### Density of states near the Fermi level, distance to the site's neighbours and maximum atomic spin moment for a set of point defects in crystals that contain cobalt

For 17 point defects in crystals that contain cobalt, the table shows the density of states near the Fermi level, distance to the site's neighbours and maximum atomic spin moment. These were obtained from PBEsol calculations in the unnamed code.

```
crystal      crystal structure                      defect  DOS within 0.4 eV of the Fermi level (states/eV per atom)  mean distance to neighbours (Å)  max. spin moment of an atom (μB)
FeCoB2                   I-4m2                    12.5% Cu                                                        0.6                           2.1780                              1.40
CoCu2Ag                   P3m1                    11.1% Fe                                                        0.7                           2.6248                              2.77
TaNbCo8Mo2                P3m1  Cr-doped, cell of 36 atoms                                                        1.5                           2.7284                              1.83
MnCoTeC                 Pmn2_1   P-doped, cell of 32 atoms                                                        0.7                           2.3029                              2.29
FeCo5                       Cm                      10% Ru                                                        1.3                           2.4958                              2.30
LiCo2                 P6_3/mmc                    12.5% Ni                                                        1.0                           2.3681                              1.67
GdCo5                   P6/mmm  La-doped, cell of 36 atoms                                                        1.5                           3.0620                              6.77
MnCo2Sn                Heusler  Bi-doped, cell of 32 atoms                                                        0.4                           2.5881                              3.20
Ba3SrCo4O12                 Pm                    12.5% Fe                                                        0.4                           1.8534                              1.80
CoCuAg                    P3m1  Fe-doped, cell of 27 atoms                                                        0.8                           2.6403                              2.84
TiCo3               Cu3Au type  Mn-doped, cell of 32 atoms                                                        1.3                           2.4162                              0.00
Co9Cu5                    P3m1                    11.1% Fe                                                        0.9                           2.5065                              2.25
Fe7Co4Ni3               P4/mmm                    14.3% Zn                                                        0.9                           2.6289                              2.76
MgCo2                 P6_3/mmc  Ni-doped, cell of 36 atoms                                                        1.1                           2.4078                              1.34
MnFeCoNi5               P4/mmm  Cr-doped, cell of 32 atoms                                                        1.0                           2.4604                              3.11
NbCoCu                    Imma                    12.5% Mn                                                        1.2                           2.7911                              3.12
FeCo3Ni3Ge                P4mm  Al-doped, cell of 32 atoms                                                        1.0                           2.4852                              2.52
```

In most cases, a larger maximum atomic spin moment goes with a larger distance to the site's neighbours. Cr-doped MnFeCoNi5 and Cr-doped TaNbCo8Mo2 go against this tendency. The maximum atomic spin moment of Cr-doped MnFeCoNi5 is larger, 3.11 μB against 1.83 μB. Yet its distance to the site's neighbours is smaller, 2.4604 Å against 2.7284 Å. The tendency also fails for Ba3SrCo4O12 with 12.5% Fe and Mn-doped TiCo3. Of the two, Ba3SrCo4O12 with 12.5% Fe has the larger maximum atomic spin moment, 1.80 μB against 0.00 μB. Even so, its distance to the site's neighbours of 1.8534 Å is smaller than the value of 2.4162 Å for Mn-doped TiCo3.